### Computed Fermi velocity and density of states near the Fermi level of selected crystals of the CsCl type

This table holds calculated Fermi velocity and density of states near the Fermi level for 15 crystals of the CsCl type. The calculations were done in GPAW at the PBE level. We took the crystal structures from an earlier relaxation with PBEsol. Unlike the other columns, the mean atomic mass is taken from the formula, not from the calculations.

\begin{tabular}{lrrr}
\hline
crystal & mean Fermi velocity (×10⁵ m/s) & DOS within 0.2 eV of the Fermi level (states/eV per atom) & mean atomic mass (u) \\
\hline
LaZn & 4.414 & 1.0 & 102.1 \\
CoPt & 2.464 & 1.6 & 127.0 \\
SrCa & 2.476 & 1.5 & 63.8 \\
TiNi & 3.481 & 1.4 & 53.3 \\
MgPd & 8.257 & 0.4 & 65.4 \\
CoRh & 3.059 & 1.5 & 80.9 \\
ZnCu & 13.280 & 0.2 & 64.5 \\
CuRu & 3.900 & 1.2 & 82.3 \\
MnCo & 3.038 & 0.9 & 56.9 \\
TiCu & 2.802 & 0.9 & 55.7 \\
NbRu & 3.414 & 1.5 & 97.0 \\
AlNi & 7.012 & 0.4 & 42.8 \\
AuPt & 4.570 & 0.7 & 196.0 \\
ZnAg & 14.756 & 0.2 & 86.6 \\
PdSn & 8.349 & 0.4 & 112.6 \\
\hline
\end{tabular}

The 3 crystals that contain zinc have a mean density of states near the Fermi level of 0.5 states/eV per atom. For the others, the mean is 1.0 states/eV per atom. On the whole, a higher density of states near the Fermi level goes together with a lower Fermi velocity in this table. One exception is TiNi. Its density of states near the Fermi level is higher than that of TiCu (1.4 states/eV per atom against 0.9 states/eV per atom), and still its Fermi velocity, at 3.481 ×10⁵ m/s, is higher than that of TiCu, at 2.802 ×10⁵ m/s.